The table lists the maximum atomic spin moment and gap between filled and empty levels of 9 point defects in crystals that contain fluorine, calculated with PBE in CP2K. The structures used here come from an earlier relaxation with PBEsol.

| crystal | crystal structure | defect | max. spin moment of an atom (μB) | gap between filled and empty levels (eV) |
|---|---|---|---|---|
| BaSrI2F2 | P2_1/m | O-doped, cell of 24 atoms | 0.7 | 1.3 |
| AlTlF4 | P4/mmm | 12.5% O | 0.7 | 0.0 |
| CaF2 | fluorite | Se-doped, cell of 24 atoms | 0.8 | 0.0 |
| SnF2 | P4_12_12 | 25% In | 0.8 | 0.4 |
| Tl2SiF6 | Fm-3m | Hg-doped, cell of 36 atoms | 0.9 | 0.4 |
| CaPbF4 | R-3m | Sb-doped, −1% biaxial strain in the (0001) plane, cell of 24 atoms | 1.0 | 0.3 |
| VF2 | rutile | H interstitial, +0.5% biaxial strain in the (001) plane, cell of 25 atoms | 3.1 | 0.6 |
| ZrMnF6 | Fm-3m | In-doped, cell of 32 atoms | 4.9 | 0.0 |
| Li2MnF4 | Cmmm | Mn-on-Li antisite, cell of 28 atoms | 4.9 | 0.9 |

No systematic dependence of the gap between filled and empty levels on the maximum atomic spin moment is apparent.